Listed below are layer spacing, mean nearest-neighbour distance, energy above the bulk and band gap of 15 sheets that contain tin. All values were calculated with rVV10 using the unnamed code.

```
crystal         form  layer spacing (Å)  mean nearest-neighbour distance (Å)  energy above the bulk (J/m²)  band gap (eV)
GeSnSb4Te8  2 layers              14.21                                3.028                          0.48            0.0
Sn3Se3S     2 layers               8.88                                2.708                          0.65            0.2
GeSnI2Br2   3 layers               6.65                                2.975                          0.27            1.6
TaSnTe4     2 layers               6.59                                2.850                          0.43            0.0
SnTe        2 layers               6.49                                3.027                          0.47            0.6
Sn2AsPCl2   3 layers               6.39                                2.455                          0.47            0.0
Sn4Se7S     2 layers               6.03                                2.735                          0.40            0.6
PbSnS2      2 layers               5.92                                2.670                          0.58            0.8
HfSn3S8     2 layers               5.87                                2.601                          0.37            0.7
ZrSnS4      2 layers               5.86                                2.589                          0.37            0.2
PtSn2Se3S3  2 layers               5.79                                2.570                          0.42            0.8
Nb2Sn3S10   2 layers               5.78                                2.497                          0.40            0.4
SnS         2 layers               5.76                                2.645                          0.57            1.2
Pt2Sn3S10   2 layers               5.67                                2.511                          0.38            1.2
GeSnS2      2 layers               5.55                                2.528                          0.59            1.1
```

The mean nearest-neighbour distance is largest for GeSnSb4Te8 and smallest for Sn2AsPCl2. Where the layer spacing is larger, the mean nearest-neighbour distance is mostly larger too. An exception is Sn2AsPCl2. Its layer spacing, 6.39 Å, is larger than that of SnS, 5.76 Å, but its mean nearest-neighbour distance, 2.455 Å, is smaller than the 2.645 Å of SnS.